# Maximum zone-centre phonon frequency without LO shift, Poisson's ratio and Debye temperature of crystals of space group Pmmm

The table covers 8 crystals of space group Pmmm. Each row gives maximum zone-centre phonon frequency without LO shift, Poisson's ratio and Debye temperature as calculated with PET-OMat-S, using UPET.

| crystal | max. phonon at Γ, no LO shift (cm⁻¹) | Poisson's ratio | elastic Debye temperature (K) |
|---|---|---|---|
| InNiAu2 | 162.9 | 0.39 | 187.9 |
| Pb4TeSe2S | 164.4 | 0.29 | 177.0 |
| SrCaAsCl | 221.4 | 0.22 | 286.4 |
| MnCoPdPt | 227.0 | 0.24 | 361.9 |
| MnCoNiPd | 254.1 | 0.26 | 411.2 |
| AlNiAgPt | 254.4 | 0.33 | 322.0 |
| Fe7Ni | 303.0 | 0.28 | 435.4 |
| Mn2Al4GaNi | 384.4 | 0.31 | 435.6 |

The maximum zone-centre phonon frequency without LO shift is highest for Mn2Al4GaNi, at 384.4 cm⁻¹, and lowest for InNiAu2, at 162.9 cm⁻¹. The Debye temperature and the maximum zone-centre phonon frequency without LO shift mostly go together. A higher Debye temperature usually comes with a higher maximum zone-centre phonon frequency without LO shift.

Compare InNiAu2 with Pb4TeSe2S. The Debye temperature is 187.9 K for InNiAu2 and 177.0 K for Pb4TeSe2S. The maximum zone-centre phonon frequency without LO shift is 162.9 cm⁻¹ and 164.4 cm⁻¹. So InNiAu2 has the higher Debye temperature and yet the lower maximum zone-centre phonon frequency without LO shift. The mean maximum zone-centre phonon frequency without LO shift is 271.8 cm⁻¹ among the crystals that contain nickel (there are 5) and 204.3 cm⁻¹ among the others.